For 15 point defects in crystals that contain phosphorus, the distance to the site's neighbours and change in volume per atom were calculated with GFN1-xTB, using tblite, and the results are collected in the following table.

\begin{tabular}{lrrrr}
\hline
crystal & crystal structure & defect & mean distance to neighbours (Å) & change in volume (\%) \\
\hline
Al4As3P & Pmm2 & 25\% Pb & 2.8380 & 11.556 \\
Al3Ga2InAs3P3 & Cm & S-doped, cell of 36 atoms & 2.5086 & 0.037 \\
Al5GaP6 & Cm & Se-doped, cell of 36 atoms & 2.5252 & 2.131 \\
Ga4As3P & P-43m & Ge-doped, cell of 32 atoms & 2.5718 & 0.601 \\
GaAlP2 & Cm & 8.33\% Sn & 2.6037 & 3.041 \\
Al3GaAsP3 & Pmm2 & Cd-doped, cell of 32 atoms & 2.6665 & 1.734 \\
AlGaInP3 & C2 & Sn-doped, cell of 36 atoms & 2.5741 & 0.810 \\
Al3As2P & I-4m2 & Ge-doped, cell of 30 atoms & 2.5772 & 1.176 \\
InP & I-4m2 & Sn-doped, −0.5\% biaxial strain in the (001) plane, cell of 32 atoms & 2.5510 & -0.334 \\
Al4GaP5 & R3m & In-doped, cell of 30 atoms & 2.6300 & 1.365 \\
BP & zinc blende & As-doped, cell of 32 atoms & 2.0323 & 0.570 \\
Al6SbAs2P3 & P3m1 & 25\% Si & 2.4809 & 0.826 \\
Al2Ga3As2P3 & Cm & 16.7\% Hg & 2.6710 & 1.754 \\
Al2Ga2As3P & R3m & Ge-doped, cell of 32 atoms & 2.5872 & 0.849 \\
AlInP2 & P3m1 & 16.7\% Zn & 2.5313 & 1.280 \\
\hline
\end{tabular}

Of the crystals listed, Al4As3P with 25% Pb has the largest change in volume per atom, at 11.556 %, and Sn-doped InP the smallest change in volume per atom, at -0.334 %. Crystals with a larger change in volume per atom tend, on the whole, to have a larger distance to the site's neighbours as well. Se-doped Al5GaP6 departs from this trend. Its change in volume per atom is larger than that of Ge-doped Al2Ga2As3P (2.131 % against 0.849 %), yet its distance to the site's neighbours is smaller (2.5252 Å against 2.5872 Å). A similar exception is presented by Al6SbAs2P3 with 25% Si and Sn-doped InP. Of the two, Al6SbAs2P3 with 25% Si has the larger change in volume per atom (0.826 % and -0.334 %, respectively), while its distance to the site's neighbours of 2.4809 Å is nonetheless smaller than the value of 2.5510 Å obtained for Sn-doped InP.